### Density of states near the Fermi level, net spin moment per atom and degree of spin polarisation near the Fermi level calculated for crystals that contain nickel

The table lists the density of states near the Fermi level, net spin moment per atom and degree of spin polarisation near the Fermi level of 10 crystals that contain nickel, as calculated with LDA in FLEUR. The geometries used here had been relaxed with PBE. The column of mean atomic masses is taken from the formulas and does not stem from the calculations.

| crystal | DOS within 0.2 eV of the Fermi level (states/eV per atom) | mean atomic mass (u) | net moment per atom (μB) | degree of spin polarisation (%) |
|---|---|---|---|---|
| FeNiP (P-62m) | 0.612 | 48.50 | 0.39 | 66.29 |
| NiPd (WC type) | 2.055 | 82.56 | 0.52 | 80.92 |
| Ni3Pd (R-3m) | 1.792 | 70.62 | 0.55 | 75.52 |
| CoNi3Pd2 (Amm2) | 1.445 | 74.64 | 0.73 | 75.02 |
| Co2Ni2PdPt3 (Pmm2) | 1.522 | 115.86 | 0.82 | 62.70 |
| Co2NiIr (P3m1) | 1.417 | 92.19 | 1.00 | 12.89 |
| MnCoNi6 (C2/m) | 1.519 | 58.25 | 1.02 | 47.85 |
| FeCoNi (I4mm) | 1.260 | 57.82 | 1.57 | 64.97 |
| Fe2NiPt (Cmmm) | 0.704 | 91.37 | 1.58 | 39.04 |
| Mn2NiAu (P4/mmm) | 0.777 | 91.38 | 2.03 | 58.08 |

Where the net spin moment per atom is larger, the degree of spin polarisation near the Fermi level is, as a rule, lower. This tendency is not followed by Mn2NiAu and Co2NiIr. Although Mn2NiAu has the larger net spin moment per atom (2.03 μB against 1.00 μB), its degree of spin polarisation near the Fermi level is higher (58.08 % against 12.89 %). A further exception is given by Ni3Pd and FeNiP. The net spin moment per atom of Ni3Pd (0.55 μB) is larger than that of FeNiP (0.39 μB), yet the degree of spin polarisation near the Fermi level of Ni3Pd (75.52 %) is higher than that of FeNiP (66.29 %). Among the crystals listed, NiPd has the highest degree of spin polarisation near the Fermi level, at 80.92 %, and Co2NiIr the lowest, at 12.89 %. The mean degree of spin polarisation near the Fermi level amounts to 73.54 % among the 4 crystals that contain palladium and to 48.19 % among the rest.